# Table of defect formation energy and density of states near the Fermi level for point defects in crystals that contain carbon

Calculated with LDA in Quantum ESPRESSO 7.5, the defect formation energy and density of states near the Fermi level of 16 point defects in crystals that contain carbon are set out below.

```
crystal,crystal structure,defect,defect formation energy (eV),DOS within 0.4 eV of the Fermi level (states/eV per atom)
Ti2CN,R-3m,"C-on-N antisite, +1.5% biaxial strain in the (0001) plane, cell of 28 atoms",2.5,0.29
Ti4CN,Cmmm,"N vacancy, cell of 23 atoms",5.6,0.72
TaNbWC3,I4mm,"W-on-Ta antisite, cell of 30 atoms",1.7,0.38
LaB4C2,P4/mmm,"B vacancy, cell of 27 atoms",-0.7,0.25
Hf2TiAlC4,Pmmm,"Hf-on-Ti antisite, cell of 32 atoms",-0.2,0.30
CaHfNi2C2,P-4m2,"Ni-on-C antisite, cell of 24 atoms",2.8,0.53
Ti3NbC4,R-3m,"C vacancy (next to 3 Nb and 3 Ti), cell of 31 atoms",0.8,0.26
Hf5CN4,R-3m,"N vacancy (site 1 of 2), cell of 29 atoms",3.9,0.27
Mo2BC,R-3m,"B vacancy, cell of 27 atoms",0.0,0.50
Ta2NbC3,P-3m1,"Ta-on-Nb antisite, cell of 24 atoms",-0.1,0.31
HfTi2CN2,P-3m1,"Hf vacancy, cell of 23 atoms",4.2,0.21
TaNbC2,R-3m,"Nb-on-Ta antisite, cell of 28 atoms",0.1,0.33
Ti4CN3,Pmmm,"C-on-N antisite (site 1 of 2), cell of 32 atoms",2.4,0.35
NbW2CN2,P-6m2,"W vacancy, cell of 23 atoms",3.3,0.24
Si4Ge2SnC3,R3m,"Ge-on-Si antisite (site 2 of 4), cell of 30 atoms",0.3,0.13
ZrHfCN,R3m,"H interstitial, cell of 29 atoms",1.0,0.23
```

Judged from this table, density of states near the Fermi level and defect formation energy are not related in any obvious manner. For the 7 crystals that contain nitrogen, the defect formation energy averages 3.3 eV. The remaining entries average 0.5 eV.